We calculated the minimum direct gaps of 7 crystals of space group R-3m with SCAN, using VASP 6.6.1, and collected the results in the table. Before these calculations, the structures had been relaxed with a different method, HSE06. The mean atomic mass column needs no calculation of the crystal. The formula fixes it.

```
crystal,minimum direct gap (eV),mean atomic mass (u)
NbAuN2,0.25,79
GaCuSe2,0.74,73
NbAgN2,1.21,57
GaCuS2,1.59,49
NbCuN2,0.86,46
GaCuO2,2.18,41
LiNbN2,1.63,32
```

As a rule, the higher the mean atomic mass, the smaller the minimum direct gap, though not without exceptions. One pair that goes against it is NbAgN2 (mean atomic mass 57 u, minimum direct gap 1.21 eV) and NbCuN2 (mean atomic mass 46 u, minimum direct gap 0.86 eV). NbAgN2 has the higher mean atomic mass, yet its minimum direct gap is larger.